Table of crystals of space group Pmc2_1 that contain germanium with their lattice parameter b, density of states near the Fermi level, lattice parameter a and formation energy

For 7 crystals of space group Pmc2_1 that contain germanium, the table gives lattice parameter b, density of states near the Fermi level, lattice parameter a and formation energy. Everything in it was computed with PBE in SIESTA.

| crystal | b (Å) | DOS within 0.2 eV of the Fermi level (states/eV per atom) | a (Å) | formation energy (eV/atom) |
|---|---|---|---|---|
| Pt2SiGe | 6.1404 | 0.2 | 3.69 | -0.5104 |
| NiPtSiGe | 6.0393 | 0.3 | 3.55 | -0.4046 |
| PtIrGe2 | 6.2736 | 0.2 | 3.74 | -0.3814 |
| PdIrGe2 | 6.3304 | 0.2 | 3.68 | -0.3656 |
| NiIrSiGe | 6.0548 | 0.4 | 3.43 | -0.3577 |
| CoNiSiGe | 5.9288 | 0.4 | 3.22 | -0.3463 |
| IrRuGe2 | 6.6336 | 0.4 | 3.11 | -0.2126 |

The density of states near the Fermi level and the lattice parameter a tend to move in opposite directions here. Where the density of states near the Fermi level is higher, the lattice parameter a is usually smaller. Taking the 3 crystals that contain platinum as one group, their mean lattice parameter a is 3.66 Å, while the other crystals average 3.36 Å. Calculations of this kind can't show whether all of these crystals can be made. A few of them exist only on paper so far.